# Table of band gap, effective electron mass and effective hole mass for crystals that contain chlorine

The table lists band gap, effective electron mass and effective hole mass for 8 crystals that contain chlorine, calculated at the LDA level with VASP. The geometries were relaxed with PBEsol prior to these calculations. Unlike the other columns, the mean atomic mass follows directly from the formula.

```
crystal       structure  band gap (eV)  electron mass (mₑ)  hole mass (mₑ)  mean atomic mass (u)
K2BrClO6            R3m           4.29               0.982            2.05                  29.0
BaCl2             P-62m           4.25               0.565            1.07                  69.4
RbK2BiCl6         Fm-3m           3.47               0.611            0.98                  58.5
TlHClF             Ima2           2.58               0.383            0.95                  65.0
LiNbCl6             R-3           1.96               1.385            1.07                  39.1
Cs2Pb2BrCl5      I4/mmm           1.57               0.216            0.16                  93.7
Cs2Pb2Br3Cl3       Fmmm           1.40               0.190            0.15                 102.6
Tl2BiAsCl8         Immm           1.09               0.421            0.49                  81.4
```

The band gap of K2BrClO6, 4.29 eV, is the largest band gap listed, while that of Tl2BiAsCl8, 1.09 eV, is the smallest band gap. A larger effective hole mass generally goes with a larger band gap across these crystals. LiNbCl6 and RbK2BiCl6 go against this tendency: LiNbCl6 has the larger effective hole mass (1.07 mₑ against 0.98 mₑ), yet its band gap is smaller (1.96 eV against 3.47 eV).